The table lists the ionisation energy, minimum direct gap and surface energy of 8 films with (100) faces that contain sulfur, which we calculate with PBEsol in the unnamed plane-wave code.

| crystal | crystal structure | film | ionisation energy (eV) | minimum direct gap (eV) | surface energy (J/m²) |
|---|---|---|---|---|---|
| Mg2AlAgS4(100) | I-42m | 8.5 Å | 6.270 | 1.8 | 0.9 |
| In2CuAgS4(100) | I-4 | 11.2 Å | 5.130 | 1.1 | 0.8 |
| Mg2ZnSe2S(100) | Cmc2_1 | 12.3 Å | 6.099 | 2.6 | 0.5 |
| CuAsS(100) | Pnma | 5.6 Å | 4.573 | 0.3 | 0.5 |
| Sc2SeS2(100) | I-4m2 | 7.6 Å | 5.776 | 0.4 | 0.5 |
| Li2SO4(100) | P2_1/c | 8.1 Å | 7.210 | 5.9 | 0.3 |
| CaSO4(100) | Cmcm | 10.5 Å | 7.451 | 5.8 | 0.3 |
| KAuS(100) | Cmcm | 15.7 Å | 4.389 | 1.9 | 0.2 |

The minimum direct gap is largest for Li2SO4(100), at 5.9 eV, and smallest for CuAsS(100), at 0.3 eV. In most cases, a larger minimum direct gap goes with a higher ionisation energy. KAuS(100) and Sc2SeS2(100) go against this tendency: KAuS(100) has the larger minimum direct gap (1.9 eV against 0.4 eV), yet its ionisation energy is lower, 4.389 eV against 5.776 eV.